Below are the band gap, surface energy and ionisation energy of 8 films that contain aluminium. Each value was computed with PBEsol in Quantum ESPRESSO 7.5.

| crystal | crystal structure | film | band gap (eV) | surface energy (J/m²) | ionisation energy (eV) |
|---|---|---|---|---|---|
| Al2O3(0001) | R-3c | 13.0 Å | 4.92 | 1.771 | 6.6 |
| LaAlO3(11-20) | R-3c | 8.0 Å | 3.78 | 1.428 | 6.2 |
| Al3SbAsP(010) | Cm | 4.1 Å | 1.75 | 0.630 | 5.6 |
| Al2GaAsP2(010) | Imm2 | 7.8 Å | 1.07 | 0.879 | 5.4 |
| AlGaInAs3(010) | Cm | 4.1 Å | 1.62 | 0.551 | 5.3 |
| AlBN2(010) | Cm | 4.0 Å | 1.05 | 2.790 | 4.8 |
| Sc2AlN3(010) | C2/c | 9.3 Å | 0.77 | 2.691 | 4.1 |
| Sc3AlN4(010) | P2_1/m | 7.7 Å | 0.46 | 2.892 | 3.4 |

- With some exceptions, the crystals with higher ionisation energies are also those with larger band gaps.
- Compare Al2GaAsP2(010) (ionisation energy 5.4 eV, band gap 1.07 eV) with AlGaInAs3(010) (ionisation energy 5.3 eV, band gap 1.62 eV). The ionisation energy is higher for Al2GaAsP2(010), but the band gap is smaller, contrary to the tendency.
- The ionisation energy is highest for Al2O3(0001) (6.6 eV) and lowest for Sc3AlN4(010) (3.4 eV).